Table of Young's modulus, mean nearest-neighbour distance and bulk modulus for crystals that contain germanium

Using the unnamed code with LDA, Young's modulus, mean nearest-neighbour distance and bulk modulus were calculated for 14 crystals that contain germanium. The table gives the results.

| crystal | Young's modulus (GPa) | mean nearest-neighbour distance (Å) | bulk modulus (GPa) |
|---|---|---|---|
| HfSiGe2O8 (C2/m) | 351.17 | 1.83 | 255.7 |
| Mn6ZnGeC2 (P4/mmm) | 335.17 | 2.01 | 252.8 |
| ZrSiGe2O8 (Cmm2) | 336.13 | 1.84 | 252.0 |
| SiGeSn2O8 (Immm) | 310.78 | 1.85 | 243.7 |
| MnCoRhGe (F-43m) | 213.21 | 2.51 | 236.9 |
| LaNbSiGeO8 (I-4m2) | 197.04 | 1.77 | 200.3 |
| Si7Ge3 (Cm) | 148.35 | 2.35 | 89.6 |
| Si7Ge8Sn (F-43m) | 132.88 | 2.39 | 79.8 |
| GeS (rock salt) | 136.50 | 2.65 | 76.4 |
| GeSe (rock salt) | 125.96 | 2.76 | 70.6 |
| Ge2SnPbSe4 (P4/mmm) | 98.11 | 2.89 | 62.6 |
| SiGeSn2 (Pmm2) | 83.59 | 2.53 | 59.1 |
| GeSn (zinc blende) | 82.09 | 2.62 | 56.1 |
| GeTe (R3m) | 85.80 | 2.81 | 47.4 |

Sorting by bulk modulus puts the crystals roughly, but not strictly, in order of falling mean nearest-neighbour distance. Not every pair fits. Mn6ZnGeC2 has 252.8 GPa for the bulk modulus and LaNbSiGeO8 has 200.3 GPa, but the mean nearest-neighbour distance of Mn6ZnGeC2 (2.01 Å) is larger than that of LaNbSiGeO8 (1.77 Å).